Calculated volume per atom, shear modulus and elastic constant C13 across crystals that contain aluminium

We run UPET with PET-OMAD-S on 7 crystals that contain aluminium and report their calculated volume per atom, shear modulus and elastic constant C13 in the table. Some of these crystals exist only on paper, and calculations like these do not reveal whether every one of them can be made.

| crystal | structure | volume per atom (Å³) | shear modulus (GPa) | C13 (GPa) |
|---|---|---|---|---|
| Zr2AlRh4Pb | R-3m | 16.5 | 28 | 115.55 |
| YAl2Si2 | P-3m1 | 19.6 | 38 | 60.01 |
| AlGaHgS4 | I-4 | 22.1 | 23 | 31.43 |
| Y2AlInN4 | P3m1 | 15.4 | 30 | 100.24 |
| YSc2Al3N6 | P3m1 | 10.2 | 144 | 75.40 |
| Al4As2S3 | P-6m2 | 19.5 | 16 | 29.96 |
| AlHgBiTe4 | I-4 | 33.9 | 6 | 18.60 |

- A higher elastic constant C13 tends to go with a smaller volume per atom in this set.
- One exception involves Zr2AlRh4Pb and YSc2Al3N6. The elastic constant C13 of Zr2AlRh4Pb is higher (115.55 GPa against 75.40 GPa), but its volume per atom is larger (16.5 Å³ against 10.2 Å³).
- At 115.55 GPa, the elastic constant C13 of Zr2AlRh4Pb exceeds that of every other crystal here, and at 18.60 GPa, the elastic constant C13 of AlHgBiTe4 falls below all the rest.